The density and volume per atom of 8 crystals of space group C2/m were calculated with r2SCAN, using VASP 6.6.1, and are collected in the table. The mean atomic mass column is obtained from the formula, not from the calculations.

\begin{tabular}{lrrr}
\hline
crystal & mean atomic mass (u) & density (g/cm³) & volume per atom (Å³) \\
\hline
SnPb5Te6 & 160 & 7.70 & 34.50 \\
Si2GeSnO8 & 31 & 5.65 & 9.19 \\
Pb4Te3Se & 161 & 8.01 & 33.44 \\
K5Br2Cl3 & 46 & 2.32 & 33.03 \\
TaNbAl6 & 54 & 5.77 & 15.67 \\
Au3BiSe4 & 139 & 9.78 & 23.68 \\
V3MoS8 & 42 & 4.20 & 16.66 \\
CaBAs & 42 & 3.24 & 21.51 \\
\hline
\end{tabular}

On the whole, the density is higher where the mean atomic mass is higher. Compare K5Br2Cl3 with Si2GeSnO8: the mean atomic mass is 46 u and 31 u respectively, so K5Br2Cl3 has the higher mean atomic mass, yet its density is lower (2.32 g/cm³ against 5.65 g/cm³). The volume per atom of K5Br2Cl3 is 33.03 Å³, compared with 9.19 Å³ for Si2GeSnO8. This larger volume outweighs its heavier atoms, so K5Br2Cl3 is the less dense.